The maximum shift of a host atom, outward shift of the neighbours, defect formation energy and density of states near the Fermi level of nitrogen vacancies

This table gives 11 nitrogen vacancies and their maximum shift of a host atom, outward shift of the neighbours, defect formation energy and density of states near the Fermi level. All values come from PBE calculations run in Quantum ESPRESSO.

| crystal | crystal structure | defect | max. shift of a host atom (Å) | mean outward shift of neighbours (Å) | defect formation energy (eV) | DOS within 0.4 eV of the Fermi level (states/eV per atom) |
|---|---|---|---|---|---|---|
| Ti3NbN4 | P4/mmm | N vacancy (next to 4 Nb and 2 Ti), cell of 31 atoms | 0.04 | −0.02 | 1.4 | 0.44 |
| Ti5CN4 | R-3m | N vacancy (site 2 of 2), cell of 39 atoms | 0.07 | 0.07 | 2.5 | 0.39 |
| Ti4C3N | R-3m | N vacancy, cell of 31 atoms | 0.06 | 0.06 | 2.7 | 0.24 |
| Hf4TiCN4 | R3m | N vacancy (site 1 of 4), cell of 29 atoms | 0.15 | 0.09 | 2.7 | 0.30 |
| Hf5CN4 | R-3m | N vacancy (site 2 of 2), cell of 29 atoms | 0.07 | 0.05 | 3.1 | 0.29 |
| WMoN2 | P3m1 | N vacancy (site 1 of 4), cell of 31 atoms | 0.03 | −0.03 | 1.3 | 0.43 |
| ZrTiN2 | Pmmn | N vacancy (next to 2 Ti and 4 Zr), cell of 31 atoms | 0.10 | 0.06 | 2.9 | 0.41 |
| NbMoCN | P3m1 | N vacancy, cell of 35 atoms | 0.11 | 0.08 | 2.7 | 0.40 |
| TaWMoN3 | P3m1 | N vacancy (next to 3 Ta and 3 W), cell of 23 atoms | 0.06 | −0.01 | 1.9 | 0.44 |
| Zr2HfCN2 | P3m1 | N vacancy (next to 3 Hf and 3 Zr), cell of 23 atoms | 0.06 | 0.05 | 3.2 | 0.30 |
| Ti2NbN3 | Immm | N vacancy (site 2 of 2), cell of 29 atoms | 0.09 | 0.07 | 2.1 | 0.44 |

The smallest maximum shift of a host atom is found for the N vacancy in WMoN2, with 0.03 Å. The largest is found for the N vacancy in Hf4TiCN4, with 0.15 Å. Crystals with a larger outward shift of the neighbours mostly have a larger maximum shift of a host atom as well. Compare the N vacancy in Ti5CN4 and the N vacancy in ZrTiN2. The outward shift of the neighbours is 0.07 Å for the N vacancy in Ti5CN4 and 0.06 Å for the N vacancy in ZrTiN2. The maximum shift of a host atom is 0.07 Å for the N vacancy in Ti5CN4 and 0.10 Å for the N vacancy in ZrTiN2. So the N vacancy in Ti5CN4 has the larger outward shift of the neighbours but the smaller maximum shift of a host atom.

Each defect is neutral. Its energy is given for atoms exchanged with the pure elements.